Screening of crystals that contain magnesium: refractive index, band gap and static permittivity

Listed below are the refractive index, band gap and static permittivity of 12 crystals that contain magnesium, as obtained from calculations at the PBEsol level with VASP.

| crystal | structure | long-wavelength refractive index | band gap (eV) | static relative permittivity |
|---|---|---|---|---|
| MgV2O6 | Amm2 | 1.903 | 1.88 | 13.3 |
| Mg3Te2S | P3m1 | 2.294 | 1.60 | 8.0 |
| MgGa2Te2Se2 | C2 | 2.861 | 1.44 | 11.1 |
| MgZn2SeS2 | I-4m2 | 2.389 | 1.93 | 8.6 |
| Mg3CdO4 | Pm-3m | 1.988 | 1.06 | 18.1 |
| RbMgF3 | cubic perovskite | 1.494 | 7.15 | 6.2 |
| MgHF | half-Heusler | 1.712 | 4.12 | 11.0 |
| MgZn2S3 | I-4m2 | 2.311 | 2.39 | 8.2 |
| CaMgF4 | P4/mmm | 1.500 | 6.21 | 11.3 |
| MgTiZnSnO6 | R3 | 2.204 | 2.74 | 18.0 |
| RbKMg2F6 | Fm-3m | 1.472 | 7.13 | 6.6 |
| MgAl2O4 | spinel | 1.756 | 5.22 | 8.2 |

Of all entries, MgGa2Te2Se2 has the highest refractive index and RbKMg2F6 the lowest refractive index, at 2.861 and 1.472 respectively. Crystals with a larger band gap tend to have a lower refractive index, although the trend is not without exceptions. MgZn2SeS2 and Mg3CdO4 go against this tendency. MgZn2SeS2 has the larger band gap of the two (1.93 eV against 1.06 eV). Yet its refractive index is higher: 2.389 against 1.988. The 4 crystals that contain fluorine have a mean refractive index of 1.544, compared with 2.213 for the remaining ones.

With PBEsol, calculated band gaps tend to fall below the measured values.